The table lists maximum gap near the Fermi level and substitution energy for 13 point defects in crystals that contain arsenic, all calculated with PBEsol in VASP.

| crystal | crystal structure | defect | max. gap near the Fermi level (eV) | substitution energy (eV) |
|---|---|---|---|---|
| Al2InAs3 | P3m1 | Sn-doped, −1% biaxial strain in the (0001) plane, cell of 24 atoms | 0.263 | 1.5 |
| In2AsP | R3m | Mg-doped, cell of 28 atoms | 0.220 | 0.1 |
| Al3AsP2 | Imm2 | Cd-doped, cell of 30 atoms | 1.175 | 1.8 |
| Ga6As5P | P3m1 | In-doped, cell of 36 atoms | 0.555 | 0.2 |
| Ga5AsP4 | Cm | Sn-doped, cell of 30 atoms | 1.234 | 1.7 |
| Al2SbAs | R3m | Ge-doped, cell of 28 atoms | 0.418 | 0.6 |
| AlInAs2 | P-4m2 | Se-doped, cell of 32 atoms | 0.520 | 0.3 |
| Al3Ga3As4P2 | P3m1 | Sn-doped, cell of 36 atoms | 0.812 | 1.4 |
| RuAs2 | Pnnm | Ir-doped, cell of 24 atoms | 0.414 | 0.1 |
| Ga3AlAs4 | Pm | Si-doped, cell of 32 atoms | 0.589 | 1.3 |
| Al3BAs4 | Amm2 | Si-doped, cell of 32 atoms | 0.304 | −0.8 |
| GaAlAs2 | R3m | Sb-doped, cell of 28 atoms | 0.796 | 0.6 |
| Li3AsO4 | Pmn2_1 | N-doped, cell of 32 atoms | 2.770 | 5.2 |

At the top of the range in maximum gap near the Fermi level stood N-doped Li3AsO4 with 2.770 eV, and at the bottom Mg-doped In2AsP with 0.220 eV. Where the substitution energy was higher, the maximum gap near the Fermi level was mostly larger too. Against this tendency, Sn-doped Al2InAs3 had a higher substitution energy than In-doped Ga6As5P (1.5 eV and 0.2 eV) but a smaller maximum gap near the Fermi level (0.263 eV and 0.555 eV).

All defects were treated as neutral, with energies referred to atoms exchanged with the pure elements.